**Table of minimum direct gaps: crystals that contain germanium**

I computed the minimum direct gaps for 13 crystals that contain germanium with revPBE, using SIESTA, and collect the results in the following table. Before these calculations, I relaxed the crystal structures with PBE. Unlike the other columns, the mean atomic mass comes from the formula and not from any calculation.

\begin{tabular}{lrrr}
\hline
crystal & structure & minimum direct gap (eV) & mean atomic mass (u) \\
\hline
Si7Ge & I-42m & 0.8 & 33.65 \\
Si3Ge3N8 & Pm & 3.2 & 29.59 \\
TiGeO4 & Cmmm & 1.2 & 30.75 \\
Zr2HfGeS8 & P-42m & 0.7 & 57.50 \\
SiGeO4 & Cmmm & 2.6 & 27.45 \\
Zr3GeO8 & Immm & 2.0 & 39.52 \\
Zr2HfGeO8 & P-42m & 3.8 & 46.80 \\
HfGeO4 & I4\_1/a & 4.0 & 52.52 \\
Ge2CO6 & C222 & 3.2 & 28.14 \\
Si5Ge3 & P-43m & 0.6 & 44.79 \\
Si5Ge & P3m1 & 1.4 & 35.51 \\
GeO2 & P3\_221 & 3.4 & 34.88 \\
Li2WGeO6 & R-3 & 3.0 & 36.63 \\
\hline
\end{tabular}

I find the largest minimum direct gap for HfGeO4 (4.0 eV) and the smallest for Si5Ge3 (0.6 eV). Knowing the minimum direct gap of a crystal in this table tells me little about its mean atomic mass. Of the crystals in the table, 8 contain oxygen. Their mean minimum direct gap is 2.9 eV, against 1.3 eV for the remaining ones.